This section reports the density and volume per atom of 15 crystals of two elements. The values were calculated with GPAW 26.7.0, using PBEsol+D4. Mean atomic masses were derived from the formulas and are not outputs of the calculations.

<table>
<tr><th>crystal</th><th>mean atomic mass (u)</th><th>density (g/cm³)</th><th>volume per atom (Å³)</th></tr>
<tr><td>CdO2 (CdI2 type)</td><td>48.1</td><td>7.01</td><td>11.40</td></tr>
<tr><td>AgCl (rock salt)</td><td>71.7</td><td>6.05</td><td>19.68</td></tr>
<tr><td>TiAu (CsCl type)</td><td>122.4</td><td>12.33</td><td>16.49</td></tr>
<tr><td>AlNi (CsCl type)</td><td>42.8</td><td>6.14</td><td>11.58</td></tr>
<tr><td>CrB2 (P6/mmm)</td><td>24.5</td><td>5.54</td><td>7.36</td></tr>
<tr><td>MgB2 (P6/mmm)</td><td>15.3</td><td>2.72</td><td>9.34</td></tr>
<tr><td>AlRh (CsCl type)</td><td>64.9</td><td>8.30</td><td>12.99</td></tr>
<tr><td>TaN (rock salt)</td><td>97.5</td><td>15.61</td><td>10.37</td></tr>
<tr><td>Fe2Ge (P6/mmm)</td><td>61.4</td><td>8.38</td><td>12.17</td></tr>
<tr><td>BN (wurtzite)</td><td>12.4</td><td>3.55</td><td>5.81</td></tr>
<tr><td>SiO2 (rutile)</td><td>20.0</td><td>4.22</td><td>7.88</td></tr>
<tr><td>TiS2 (CdI2 type)</td><td>37.3</td><td>3.58</td><td>17.30</td></tr>
<tr><td>NbW (Cmmm)</td><td>138.4</td><td>14.18</td><td>16.21</td></tr>
<tr><td>AlNi3 (Fm-3m)</td><td>50.8</td><td>7.74</td><td>10.89</td></tr>
<tr><td>Ni3Si (Cu3Au type)</td><td>51.0</td><td>8.21</td><td>10.33</td></tr>
</table>

Of the crystals listed, AgCl has the largest volume per atom, 19.68 Å³, and BN has the smallest volume per atom, 5.81 Å³. A broad positive relation between mean atomic mass and volume per atom is observed: a higher mean atomic mass mostly goes with a larger volume per atom.

Compare TaN and TiS2: the mean atomic mass is higher for TaN (97.5 u against 37.3 u), whereas the volume per atom of TaN is smaller (10.37 Å³ against 17.30 Å³). This does not follow the tendency. The mean volume per atom is 7.50 Å³ among the 3 crystals that contain boron and 13.11 Å³ among those that do not.